Results for films with (110) faces: work function and density of states near the Fermi level

Calculated work function and density of states near the Fermi level are given for 14 films with (110) faces. The calculations used HSE06 and were run in the unnamed plane-wave code. The crystal structures had been relaxed with r2SCAN before these calculations.

```
crystal,crystal structure,film,work function (eV),DOS within 0.2 eV of the Fermi level (states/eV per atom)
Ta8Au(110),I4/mmm,13.6 Å,4.82,0.783
WP2(110),C2/m,8.7 Å,4.99,0.321
Nb8Au(110),I4/mmm,13.7 Å,4.48,0.847
Ag4TeSe5(110),I4/m,6.2 Å,5.53,0.485
Ti2N(110),rutile,6.9 Å,3.59,0.420
TiAlCu2(110),Heusler,8.4 Å,4.62,0.422
Zr4AgAu(110),P4/mmm,4.6 Å,4.01,0.948
Sc6As2S(110),C2/m,14.1 Å,3.41,0.742
Ti2TaBi(110),P4/mmm,7.4 Å,4.26,0.708
TaMoN(110),P4/nmm,10.8 Å,3.75,0.286
PdPt2(110),I4/mmm,5.9 Å,5.50,1.004
Nb8In(110),I4/mmm,13.9 Å,4.50,0.861
Ta8Co(110),I4/mmm,13.5 Å,4.95,0.672
ZrAg5(110),P4/mmm,8.3 Å,3.82,0.486
```

The highest density of states near the Fermi level in the table belongs to PdPt2(110) (1.004 states/eV per atom), the lowest to TaMoN(110) (0.286 states/eV per atom). No clear dependence of the density of states near the Fermi level on the work function can be read from the table. WP2(110) and Ta8Co(110) have nearly the same work function (4.99 eV and 4.95 eV) but clearly different densities of states near the Fermi level (0.321 states/eV per atom and 0.672 states/eV per atom).